The table lists the mean nearest-neighbour distance, formation energy and density of 11 crystals that contain germanium, calculated with PBE in GPAW 26.7.0. Unlike the other columns, the mean atomic mass derives from the formula rather than from the calculations.

| crystal | structure | mean atomic mass (u) | mean nearest-neighbour distance (Å) | formation energy (eV/atom) | density (g/cm³) |
|---|---|---|---|---|---|
| Cs2Ge2I3Br3 | Pmmm | 103.15 | 3.1103 | −1.07 | 4.322 |
| Ge3Sn4 | C2/m | 98.96 | 2.9186 | 0.19 | 6.453 |
| NbWSi2Ge2 | Amm2 | 79.70 | 2.6930 | −0.24 | 8.789 |
| W4Si5Ge3 | Cm | 91.14 | 2.6262 | −0.16 | 10.548 |
| HfNiGe2 | Pmc2_1 | 95.61 | 2.5081 | −0.30 | 9.585 |
| CaCo2Ge2 | I4/mmm | 60.64 | 2.4963 | −0.46 | 6.134 |
| CoPtGe2 | Pmn2_1 | 99.82 | 2.4274 | −0.33 | 10.966 |
| TiCoSi2Ge2 | R3m | 51.37 | 2.4023 | −0.27 | 5.435 |
| ZrGeO3 | cubic perovskite | 42.37 | 2.2303 | −2.06 | 5.033 |
| Si2GeC | P6_3mc | 35.20 | 2.0548 | 0.38 | 3.748 |
| Ge7SnC4 | Cm | 56.26 | 2.0271 | 0.63 | 5.685 |

In these crystals, the formation energy and the mean nearest-neighbour distance do not appear to be related in any clear way. Among the crystals listed, Ge7SnC4 has the highest formation energy, at 0.63 eV/atom, and ZrGeO3 the lowest formation energy, at −2.06 eV/atom.